The values in the table are not measured but calculated: density, shear modulus and bulk modulus for 9 crystals of four elements, obtained with PBEsol in VASP 6.6.1.

```
crystal              density (g/cm³)  shear modulus (GPa)  bulk modulus (GPa)
TiAlCoCu (P4mm)                 6.47                70.58              160.05
BaMg2BiAs (C2/m)                5.26                27.84               41.17
Sr2CaBiN (P4/mmm)               5.56                42.19               50.84
ZnCd2HgTe4 (Cm)                 6.37                15.96               43.51
Ni4CuAgSn2 (P4/mmm)             9.91                38.61              164.18
Na4Mg2Se3S (Fmm2)               2.53                10.78               24.65
GaBSbAs (Pmm2)                  5.67                50.40               81.02
BaSn2PbO6 (Fm-3m)               8.14                92.21              156.68
MgCd2Te2S (I-4m2)               4.86                13.52               45.01
```

If we order the crystals by density, the bulk modulus mostly increases along the list as well. A case that runs against it is ZnCd2HgTe4, whose density of 6.37 g/cm³ exceeds the 5.56 g/cm³ of Sr2CaBiN, while its bulk modulus of 43.51 GPa is lower than the value for Sr2CaBiN, 50.84 GPa. In this set, no crystal has a density above that of Ni4CuAgSn2 (9.91 g/cm³), and none has one below that of Na4Mg2Se3S (2.53 g/cm³).